Calculated band gaps of crystals that contain aluminium

The following band gaps of 8 crystals that contain aluminium come from calculations I ran in VASP with r2SCAN. The geometries come from a prior relaxation with PBEsol. The mean atomic mass column comes from the formula alone, not from the calculations.

| crystal | structure | mean atomic mass (u) | band gap (eV) |
|---|---|---|---|
| ErMn2AlAs | I4mm | 76 | 0.00 |
| YAl3Ru2 | P6/mmm | 62 | 0.00 |
| Al5As3P2 | I-4m2 | 42 | 1.76 |
| TiTaAlRu | Pmmm | 89 | 0.00 |
| AlGaBi2O6 | R3 | 61 | 3.39 |
| AlBN2 | Pmn2_1 | 16 | 4.72 |
| Al5GaN6 | C2/m | 24 | 4.10 |
| SmAl3Co2 | P6/mmm | 58 | 0.00 |

As a rule, a larger band gap goes with a lower mean atomic mass here, with some exceptions. The tendency does not hold for AlGaBi2O6 and Al5As3P2. Although AlGaBi2O6 has the larger band gap, 3.39 eV compared with 1.76 eV, its mean atomic mass of 61 u is higher than the 42 u of Al5As3P2.